# Calculated electron affinity, band gap and mean nearest-neighbour distance of sheets that contain selenium

The following table gathers calculated values of the electron affinity, band gap and mean nearest-neighbour distance for 7 sheets that contain selenium. All of them come from r2SCAN+rVV10 calculations carried out in VASP.

\begin{tabular}{lrrrr}
\hline
crystal & form & electron affinity (eV) & band gap (eV) & mean nearest-neighbour distance (Å) \\
\hline
GeSe & 2 layers & 3.546 & 1.45 & 2.5384 \\
GeSn2Se6 & single layer & 5.407 & 0.79 & 2.6044 \\
InSe & turned 180°, Se over Se & 4.375 & 1.67 & 2.6446 \\
HfSe2 & single layer & 4.934 & 0.97 & 2.6662 \\
ZrHfSn2Se8 & single layer & 5.250 & 0.93 & 2.6684 \\
Sn2TeSe & single layer & 3.276 & 1.13 & 2.7923 \\
Ge2Bi2Se5 & single layer & 4.769 & 0.85 & 2.8245 \\
\hline
\end{tabular}

As a rule, crystals with a larger band gap tend to have a smaller electron affinity, though the tendency is not strict. Compare InSe with Sn2TeSe. Although InSe has the larger band gap (1.67 eV versus 1.13 eV), its electron affinity of 4.375 eV is larger than that of Sn2TeSe, which is 3.276 eV.